## Crystals of the NiAs type that contain tin: minimum optical phonon frequency, lattice parameter c and maximum zone-centre phonon frequency without LO shift

We take 7 crystals of the NiAs type that contain tin and compare their minimum optical phonon frequency, lattice parameter c and maximum zone-centre phonon frequency without LO shift, calculated with PET-OMat-S using UPET.

| crystal | min. optical phonon at Γ (cm⁻¹) | c (Å) | max. phonon at Γ, no LO shift (cm⁻¹) |
|---|---|---|---|
| TiSn | 121.06 | 6.91 | 260.8 |
| CuSn | 100.72 | 5.12 | 207.6 |
| PdSn | 103.96 | 5.60 | 201.4 |
| RhSn | 135.88 | 5.72 | 189.5 |
| PtSn | 76.25 | 5.50 | 179.9 |
| AuSn | 43.24 | 5.59 | 152.6 |
| SnSe | -60.83 | 7.39 | 145.4 |

The minimum optical phonon frequency spans from SnSe, at -60.83 cm⁻¹, to RhSn, at 135.88 cm⁻¹. Crystals with a higher maximum zone-centre phonon frequency without LO shift tend to have a higher minimum optical phonon frequency as well, though not in every case. Take CuSn and RhSn: the maximum zone-centre phonon frequency without LO shift is higher for CuSn (207.6 cm⁻¹ against 189.5 cm⁻¹), but the minimum optical phonon frequency is lower (100.72 cm⁻¹ against 135.88 cm⁻¹). A minus sign on a phonon frequency here marks an imaginary frequency. If one shows up, this form of the structure is not stable.